The table lists formation energy, band gap and mean nearest-neighbour distance for 14 crystals that contain lutetium. All values were calculated at the PBEsol level with SIESTA 5.4.2.

| crystal | formation energy (eV/atom) | band gap (eV) | mean nearest-neighbour distance (Å) |
|---|---|---|---|
| RbLuTe2 (R-3m) | −1.3692 | 1.2 | 3.1658 |
| Lu2MgTa (Heusler) | 0.3445 | 0.0 | 3.0628 |
| LiLu2Pt (Heusler) | −0.7032 | 0.0 | 2.9366 |
| Lu2Pd2Pb (P4/mbm) | −0.8258 | 0.0 | 2.8394 |
| Lu4GeSnTe2 (I-4) | −0.3844 | 0.2 | 2.7807 |
| LuVGe4 (F222) | −0.2911 | 0.0 | 2.6841 |
| Lu3TlC (Pm-3m) | −0.5652 | 0.0 | 2.5529 |
| LuYCu6 (R-3m) | −0.1311 | 0.0 | 2.5040 |
| Lu3Sc2N5 (R-3m) | −2.2674 | 0.0 | 2.2980 |
| Lu2CuO4 (I4/mmm) | −2.7796 | 0.0 | 2.0698 |
| LuTa2AlO8 (Immm) | −3.2557 | 2.5 | 1.9603 |
| LuAlO3 (R3c) | −3.5085 | 5.1 | 1.9418 |
| LuMgScO4 (I4mm) | −3.0622 | 2.6 | 1.9305 |
| LuYSi2O7 (C2) | −3.3038 | 4.7 | 1.7445 |

Lu2MgTa has the highest formation energy here (0.3445 eV/atom). LuAlO3 has the lowest (−3.5085 eV/atom). Crystals with a larger band gap mostly have a lower formation energy. Compare Lu4GeSnTe2 (band gap 0.2 eV, formation energy −0.3844 eV/atom) with Lu3Sc2N5 (band gap 0.0 eV, formation energy −2.2674 eV/atom). Here the crystal with the larger band gap has the higher formation energy. The 5 crystals that contain oxygen have a mean formation energy of −3.1820 eV/atom. The others average −0.6881 eV/atom.

With PBEsol, calculated band gaps usually come out below the measured values. These results say nothing about whether each crystal can actually be made. Some are known only from calculations.